Calculated formation energy, density and lattice parameter a for crystals with the Heusler structure

For 13 crystals with the Heusler structure I calculated the formation energy, density and lattice parameter a with PBEsol, using CP2K. The results are in the table. I did not calculate the mean atomic mass. It is fixed by the formula of each crystal.

| crystal | formation energy (eV/atom) | density (g/cm³) | a (Å) | mean atomic mass (u) |
|---|---|---|---|---|
| LuInPd2 | -0.869 | 11.47 | 6.627 | 125.7 |
| ScPd2Sn | -0.867 | 8.91 | 6.548 | 94.1 |
| ScHgPd2 | -0.688 | 11.13 | 6.491 | 114.6 |
| TiAlNi2 | -0.630 | 6.43 | 5.833 | 48.1 |
| HfNi2Sn | -0.445 | 11.30 | 6.246 | 103.6 |
| ZrAlCu2 | -0.394 | 6.86 | 6.191 | 61.3 |
| ZnNi2Ge | -0.235 | 8.85 | 5.765 | 63.8 |
| ZrCdCu2 | -0.195 | 8.67 | 6.327 | 82.7 |
| ZnCu2Pd | -0.177 | 9.65 | 5.904 | 74.7 |
| AuHgPd2 | -0.172 | 15.33 | 6.418 | 152.6 |
| ZrCu2Ag | -0.107 | 8.88 | 6.249 | 81.5 |
| Ni2ReSi | 0.076 | 11.63 | 5.744 | 82.9 |
| LiCrRu2 | 0.142 | 9.01 | 5.774 | 65.3 |

I get the highest density for AuHgPd2, at 15.33 g/cm³, and the lowest density for TiAlNi2, at 6.43 g/cm³. On the whole, the mean atomic mass is higher where the density is higher. Ni2ReSi and ScHgPd2 go against this. Ni2ReSi has the higher density of the two, 11.63 g/cm³ compared with 11.13 g/cm³, but its mean atomic mass, 82.9 u, is lower than the 114.6 u of ScHgPd2. I checked why ScHgPd2 falls behind Ni2ReSi in density when its atoms are heavier. The volume per atom is 17.091 Å³ for ScHgPd2 and 11.842 Å³ for Ni2ReSi, and density is mass over volume per atom, so the extra room settles it. LiCrRu2 and ZrCdCu2 also go against the trend: LiCrRu2 has the higher density (9.01 g/cm³ against 8.67 g/cm³), yet its mean atomic mass is lower, 65.3 u against 82.7 u for ZrCdCu2. The larger volume per atom of ZrCdCu2, 15.829 Å³ against 12.031 Å³ for LiCrRu2, makes it the less dense crystal, even with its heavier atoms. Density is mean atomic mass over volume per atom, so nothing else is needed to explain this.